Calculated effective electron mass, band gap and effective hole mass of crystals that contain zirconium

This table gives calculated effective electron mass, band gap and effective hole mass for 8 crystals that contain zirconium. The method is PBEsol, and the calculations were done in FLEUR MaX-R8.1. The mean atomic mass is taken from the formula of each crystal. It is not a result of the calculations.

| crystal | structure | electron mass (mₑ) | band gap (eV) | mean atomic mass (u) | hole mass (mₑ) |
|---|---|---|---|---|---|
| ZrHf2SnO8 | I-42m | 0.862 | 3.646 | 57.91 | 1.4 |
| BaSrZr2O6 | Fm-3m | 0.485 | 3.227 | 50.34 | 1.2 |
| BaZrAl2O6 | R32 | 1.103 | 3.079 | 37.85 | 1.1 |
| ZrGe2SnO6 | R3m | 0.733 | 2.296 | 45.12 | 2.0 |
| ZrHfPb2O6 | I4/m | 0.295 | 2.070 | 78.01 | 0.7 |
| ZrSn3C4 | P-43m | 0.395 | 1.672 | 61.92 | 0.7 |
| ZrSiC2 | P6_3mc | 0.453 | 0.775 | 35.83 | 0.7 |
| ZrSi3C4 | P3m1 | 0.230 | 0.498 | 27.94 | 0.2 |

In most pairs of crystals, the one with the larger effective hole mass also has the larger effective electron mass. ZrGe2SnO6 and BaZrAl2O6 go against this. Although ZrGe2SnO6 has the larger effective hole mass of the two (2.0 mₑ and 1.1 mₑ), its effective electron mass of 0.733 mₑ is smaller than the 1.103 mₑ of BaZrAl2O6. The mean effective electron mass is 0.696 mₑ for the 5 crystals that contain oxygen and 0.359 mₑ for all others.

Band gaps calculated with PBEsol are usually smaller than measured ones.